# Films that contain niobium compared by density of states near the Fermi level, surface energy and work function

Computed with PBEsol (unnamed code): density of states near the Fermi level, surface energy and work function for 7 films that contain niobium.

| crystal | crystal structure | film | DOS within 0.2 eV of the Fermi level (states/eV per atom) | surface energy (J/m²) | work function (eV) |
|---|---|---|---|---|---|
| Ta2NbC3(001) | Immm | 4.7 Å | 0.664 | 3.84 | 4.272 |
| TiNbC2(110) | P4/mmm | 8.8 Å | 0.247 | 1.68 | 3.918 |
| Ta6Nb(10-10) | R-3 | 10.6 Å | 1.260 | 2.72 | 4.447 |
| NbS(10-10) | NiAs type | 8.5 Å | 0.599 | 1.17 | 4.303 |
| Ta2NbWMo2(010) | Cmm2 | 4.6 Å | 1.258 | 2.87 | 4.672 |
| NbCd3(111) | Cu3Au type | 12.2 Å | 1.050 | 1.56 | 4.163 |
| Nb5CN4(110) | I4/m | 4.9 Å | 0.497 | 1.99 | 3.509 |

Ta2NbWMo2(010) has the largest work function (4.672 eV), Nb5CN4(110) the smallest (3.509 eV). The density of states near the Fermi level and the work function tend to move together: higher density of states near the Fermi level, larger work function. NbCd3(111) breaks the pattern relative to NbS(10-10), with a higher density of states near the Fermi level (1.050 states/eV per atom vs 0.599 states/eV per atom) but a smaller work function (4.163 eV vs 4.303 eV). The 3 crystals that contain carbon have a mean work function of 3.900 eV, the others 4.396 eV.